### Calculated effective hole mass, mean nearest-neighbour distance and minimum direct gap of crystals of three elements

The table lists the effective hole mass, mean nearest-neighbour distance and minimum direct gap of 7 crystals of three elements, as calculated with TM in VASP. Values of mean atomic mass are taken from the formula and were not calculated.

```
crystal   structure  hole mass (mₑ)  mean nearest-neighbour distance (Å)  minimum direct gap (eV)  mean atomic mass (u)
Sr3Ga2O6     I4/mmm             1.1                               2.0820                    1.940                 45.30
CaSiAs2       I-42d             0.3                               2.4899                    1.097                 54.50
SrSiAs2       I-42d             0.3                               2.5418                    0.769                 66.39
LuSiO          R-3m             0.5                               2.2630                    1.018                 73.02
RbCdP        P4/nmm             0.5                               2.9486                    0.720                 76.28
Pb2Bi2O7      Fd-3m             4.0                               2.2323                    1.957                 85.85
CsCdP        P4/nmm             0.5                               2.9813                    0.544                 92.10
```

The mean nearest-neighbour distance is largest for CsCdP and smallest for Sr3Ga2O6, with values of 2.9813 Å and 2.0820 Å respectively. Crystals with a larger minimum direct gap mostly have a smaller mean nearest-neighbour distance. One exception is given by CaSiAs2 and LuSiO, with values of minimum direct gap of 1.097 eV and 1.018 eV and values of mean nearest-neighbour distance of 2.4899 Å and 2.2630 Å. Here the crystal with the larger minimum direct gap, CaSiAs2, has the larger mean nearest-neighbour distance.